Calculated surface energy, mean nearest-neighbour distance, ionisation energy and electron affinity for films that contain germanium

We look at 11 films that contain germanium in this table. The surface energy, mean nearest-neighbour distance, ionisation energy and electron affinity were calculated with PBEsol, using GPAW.

```json
[
  {"crystal": "GeSnSeS(110)", "crystal structure": "Pmc2_1", "film": "5.8 Å", "surface energy (J/m²)": 0.22, "mean nearest-neighbour distance (Å)": 2.4655, "ionisation energy (eV)": 4.84, "electron affinity (eV)": 3.616},
  {"crystal": "Ge2SnSe3(11-20)", "crystal structure": "P3m1", "film": "4.0 Å", "surface energy (J/m²)": 0.26, "mean nearest-neighbour distance (Å)": 2.5961, "ionisation energy (eV)": 4.84, "electron affinity (eV)": 3.870},
  {"crystal": "HfGeO4(001)", "crystal structure": "I4_1/a", "film": "7.9 Å", "surface energy (J/m²)": 1.18, "mean nearest-neighbour distance (Å)": 1.8445, "ionisation energy (eV)": 7.60, "electron affinity (eV)": 4.037},
  {"crystal": "Ge5C3(010)", "crystal structure": "Cm", "film": "5.0 Å", "surface energy (J/m²)": 0.50, "mean nearest-neighbour distance (Å)": 1.8815, "ionisation energy (eV)": 4.78, "electron affinity (eV)": 4.146},
  {"crystal": "Ge3TeSeS(010)", "crystal structure": "Cm", "film": "9.9 Å", "surface energy (J/m²)": 0.38, "mean nearest-neighbour distance (Å)": 2.5189, "ionisation energy (eV)": 4.77, "electron affinity (eV)": 4.188},
  {"crystal": "GeSn2C(11-20)", "crystal structure": "R3m", "film": "5.8 Å", "surface energy (J/m²)": 0.42, "mean nearest-neighbour distance (Å)": 2.1879, "ionisation energy (eV)": 4.39, "electron affinity (eV)": 4.216},
  {"crystal": "Ge5Te3S2(010)", "crystal structure": "Cm", "film": "6.0 Å", "surface energy (J/m²)": 0.43, "mean nearest-neighbour distance (Å)": 2.5197, "ionisation energy (eV)": 4.77, "electron affinity (eV)": 4.265},
  {"crystal": "Ge3C2(110)", "crystal structure": "Imm2", "film": "11.4 Å", "surface energy (J/m²)": 1.70, "mean nearest-neighbour distance (Å)": 2.0335, "ionisation energy (eV)": 4.56, "electron affinity (eV)": 4.425},
  {"crystal": "MgGeO3(100)", "crystal structure": "C2/m", "film": "21.3 Å", "surface energy (J/m²)": 0.93, "mean nearest-neighbour distance (Å)": 1.8738, "ionisation energy (eV)": 6.64, "electron affinity (eV)": 4.473},
  {"crystal": "CdGeP2(110)", "crystal structure": "I-42d", "film": "6.1 Å", "surface energy (J/m²)": 0.75, "mean nearest-neighbour distance (Å)": 2.3462, "ionisation energy (eV)": 5.45, "electron affinity (eV)": 4.891},
  {"crystal": "GeO2(110)", "crystal structure": "I-42d", "film": "9.0 Å", "surface energy (J/m²)": 1.51, "mean nearest-neighbour distance (Å)": 1.7392, "ionisation energy (eV)": 8.14, "electron affinity (eV)": 5.992}
]
```

Compare the surface energy with the mean nearest-neighbour distance. On the whole, a higher surface energy comes with a smaller mean nearest-neighbour distance. The tendency does not always hold. For Ge5Te3S2(010) the surface energy is 0.43 J/m², for GeSnSeS(110) it is 0.22 J/m². The mean nearest-neighbour distance of Ge5Te3S2(010) is 2.5197 Å, which is larger than the 2.4655 Å of GeSnSeS(110).